For 7 crystals that contain cadmium, this entry gives volume per atom and density of states near the Fermi level as obtained from AM05 calculations in SIESTA 5.4.2. Unlike the other columns, the mean atomic mass requires no calculation beyond the formula.

```
crystal,structure,volume per atom (Å³),mean atomic mass (u),DOS within 0.2 eV of the Fermi level (states/eV per atom)
GaCd3N,Pm-3m,19.0,84.2,0.6
CaCdAu2,Heusler,20.2,136.6,0.4
Cd2SnTeS2,Imm2,23.7,89.2,0.2
CaCd2S3,Cmmm,23.8,60.2,0.2
SrCd2S3,Cmmm,25.4,68.1,0.1
CdSnSbCl,Amm2,25.6,97.1,0.3
BaCd2S3,Cmmm,27.2,76.4,0.1
```

- Among the 4 crystals that contain sulfur, the density of states near the Fermi level averages 0.2 states/eV per atom. The remaining crystals average 0.4 states/eV per atom.
- A larger volume per atom goes, on the whole, with a lower density of states near the Fermi level.
- Against the trend, CdSnSbCl combines a larger volume per atom than Cd2SnTeS2 (25.6 Å³ versus 23.7 Å³) with a higher density of states near the Fermi level (0.3 states/eV per atom versus 0.2 states/eV per atom).